Screening crystals that contain cadmium by Young's modulus and bulk modulus

This screening covered 19 crystals that contain cadmium. Their Young's modulus and bulk modulus were computed with MACE-MPA-0 in MACE 0.3.16 and are collected in the table. Mean atomic masses were not computed in this study but derived from the formulas.

```json
[
  {"crystal": "Li3Cd", "structure": "Fm-3m", "mean atomic mass (u)": 33, "Young's modulus (GPa)": 29, "bulk modulus (GPa)": 18.7},
  {"crystal": "In2CdSe4", "structure": "I-4", "mean atomic mass (u)": 94, "Young's modulus (GPa)": 34, "bulk modulus (GPa)": 26.4},
  {"crystal": "BaCdPt", "structure": "P-6m2", "mean atomic mass (u)": 148, "Young's modulus (GPa)": 34, "bulk modulus (GPa)": 45.8},
  {"crystal": "Mn2ZnCdSe4", "structure": "Pm", "mean atomic mass (u)": 75, "Young's modulus (GPa)": 40, "bulk modulus (GPa)": 44.9},
  {"crystal": "CsYCdN2", "structure": "P-4m2", "mean atomic mass (u)": 72, "Young's modulus (GPa)": 48, "bulk modulus (GPa)": 43.8},
  {"crystal": "ZnBeCd2Se4", "structure": "Pm", "mean atomic mass (u)": 77, "Young's modulus (GPa)": 53, "bulk modulus (GPa)": 51.6},
  {"crystal": "CaZnCd2O4", "structure": "P1", "mean atomic mass (u)": 49, "Young's modulus (GPa)": 56, "bulk modulus (GPa)": 84.9},
  {"crystal": "PrCd3", "structure": "Fm-3m", "mean atomic mass (u)": 120, "Young's modulus (GPa)": 58, "bulk modulus (GPa)": 50.5},
  {"crystal": "Na2CdSiO4", "structure": "C222_1", "mean atomic mass (u)": 31, "Young's modulus (GPa)": 61, "bulk modulus (GPa)": 63.9},
  {"crystal": "Ca2CdC3N6", "structure": "C2/m", "mean atomic mass (u)": 26, "Young's modulus (GPa)": 63, "bulk modulus (GPa)": 75.4},
  {"crystal": "CdSnAs2", "structure": "R-3m", "mean atomic mass (u)": 95, "Young's modulus (GPa)": 64, "bulk modulus (GPa)": 61.0},
  {"crystal": "Mg2Cd4Se3S3", "structure": "P-3m1", "mean atomic mass (u)": 69, "Young's modulus (GPa)": 73, "bulk modulus (GPa)": 63.3},
  {"crystal": "SrLi8CdB4O12", "structure": "P2/m", "mean atomic mass (u)": 19, "Young's modulus (GPa)": 81, "bulk modulus (GPa)": 72.9},
  {"crystal": "ZrCdO3", "structure": "R32", "mean atomic mass (u)": 50, "Young's modulus (GPa)": 96, "bulk modulus (GPa)": 129.1},
  {"crystal": "Ti3CdNi3Si2", "structure": "Amm2", "mean atomic mass (u)": 54, "Young's modulus (GPa)": 98, "bulk modulus (GPa)": 132.9},
  {"crystal": "MgCdO2", "structure": "P4/mmm", "mean atomic mass (u)": 42, "Young's modulus (GPa)": 165, "bulk modulus (GPa)": 137.5},
  {"crystal": "ZnCdSb2O7", "structure": "Imma", "mean atomic mass (u)": 48, "Young's modulus (GPa)": 206, "bulk modulus (GPa)": 147.1},
  {"crystal": "ZnCdSi2O6", "structure": "Cm", "mean atomic mass (u)": 33, "Young's modulus (GPa)": 223, "bulk modulus (GPa)": 170.7},
  {"crystal": "Mg8ZnCdO10", "structure": "C2/m", "mean atomic mass (u)": 27, "Young's modulus (GPa)": 229, "bulk modulus (GPa)": 146.6}
]
```

Crystals with a higher bulk modulus tend to have a higher Young's modulus as well, though not without exceptions. The rule does not hold for every pair. Although CaZnCd2O4 has the higher bulk modulus (84.9 GPa, compared with 61.0 GPa for CdSnAs2), its Young's modulus of 56 GPa is lower than the 64 GPa of CdSnAs2.

Mean bulk modulus: 119.1 GPa for the 8 crystals that contain oxygen, 55.8 GPa for all others. The bulk modulus ranges from 18.7 GPa for Li3Cd to 170.7 GPa for ZnCdSi2O6.